A look at minimum optical phonon frequency, net spin moment per atom and maximum zone-centre phonon frequency without LO shift in crystals of space group C2/m

For 7 crystals of space group C2/m, the minimum optical phonon frequency, net spin moment per atom and maximum zone-centre phonon frequency without LO shift listed here come from calculations with rVV10, carried out in the unnamed code.

| crystal | min. optical phonon at Γ (cm⁻¹) | net moment per atom (μB) | max. phonon at Γ, no LO shift (cm⁻¹) |
|---|---|---|---|
| MnZnBr2Cl2 | 59 | 0.83 | 232 |
| CdNiCl4 | 74 | 0.33 | 242 |
| CrBr2 | 66 | 1.33 | 256 |
| MgMnBr2Cl2 | 78 | 0.83 | 290 |
| MnPS3 | 57 | 1.00 | 526 |
| NiPS3 | 106 | 0.00 | 530 |
| O | 21 | 1.00 | 1495 |

As a rule, crystals with a higher minimum optical phonon frequency here have a smaller net spin moment per atom, though the pattern is not without exceptions. CrBr2 and MnPS3 go against the tendency: CrBr2 has the higher minimum optical phonon frequency of the two (66 cm⁻¹ against 57 cm⁻¹), while its net spin moment per atom is larger (1.33 μB against 1.00 μB).